Tabulated maximum atomic spin moment and maximum gap near the Fermi level for point defects in crystals that contain bromine

For 11 point defects in crystals that contain bromine, the maximum atomic spin moment and maximum gap near the Fermi level were calculated with r2SCAN+D3(BJ) in VASP, and the results are collected in the following table.

| crystal | crystal structure | defect | max. spin moment of an atom (μB) | max. gap near the Fermi level (eV) |
|---|---|---|---|---|
| NaBiAsBr | R3m | Br vacancy, cell of 27 atoms | 0.076 | 0.52 |
| Te6Br2O11 | Cmcm | Al-doped, cell of 38 atoms | 0.109 | 2.92 |
| BeBr2 | Ibam | F interstitial, cell of 31 atoms | 0.205 | 5.80 |
| Bi2BrClO2 | P4mm | Pb-doped, cell of 24 atoms | 0.211 | 2.22 |
| BiBr3 | C2/m | Si-doped, cell of 32 atoms | 0.281 | 1.47 |
| SbBr3 | R-3 | Sn-doped, cell of 32 atoms | 0.288 | 1.71 |
| H6C6Br3N | P2_1/m | S-doped, cell of 32 atoms | 0.379 | 2.41 |
| BiSBr | Pnma | Cd-doped, cell of 24 atoms | 0.379 | 1.75 |
| NbBr4 | C2/m | 12.5% Te | 0.417 | 0.42 |
| BrF3 | Cmc2_1 | 12.5% Te | 0.486 | 2.59 |
| InBrO | Pmmn | 12.5% S | 0.545 | 1.32 |

The maximum atomic spin moment and the maximum gap near the Fermi level do not appear to be related in any clear way for the crystals listed here.